Surface energy and mean nearest-neighbour distance across films with (110) faces

For 14 films with (110) faces, surface energy and mean nearest-neighbour distance were calculated with PBEsol in GPAW and are tabulated below.

```
crystal,crystal structure,film,surface energy (J/m²),mean nearest-neighbour distance (Å)
LaVN2F2(110),Imma,5.3 Å,0.582,1.869
FeNiB(110),Fmmm,5.3 Å,2.756,2.042
HfTiC2(110),P4/mmm,6.7 Å,1.877,2.181
BeCoNiGe(110),F-43m,3.9 Å,1.769,2.267
ZnSnP2(110),I-42d,8.0 Å,0.803,2.376
AlAs(110),zinc blende,10.0 Å,0.818,2.445
MnAl2Fe(110),P4/mmm,8.1 Å,2.226,2.493
Li2GaPt(110),F-43m,6.3 Å,1.089,2.520
Al4Cu(110),Immm,9.0 Å,0.937,2.681
InSb(110),zinc blende,9.2 Å,0.442,2.804
AuSn(110),P4/mmm,9.7 Å,0.489,2.947
InAuSn2(110),P4/mmm,4.8 Å,0.503,2.994
Na3Bi(110),Fm-3m,8.1 Å,0.415,3.161
CsBr(110),CsCl type,18.0 Å,0.151,3.648
```

The mean nearest-neighbour distance ranges from 1.869 Å for LaVN2F2(110) to 3.648 Å for CsBr(110). A higher surface energy tends to go with a smaller mean nearest-neighbour distance. MnAl2Fe(110) and LaVN2F2(110) run against this trend. The surface energy of MnAl2Fe(110) is higher (2.226 J/m² against 0.582 J/m²), but its mean nearest-neighbour distance is larger (2.493 Å against 1.869 Å).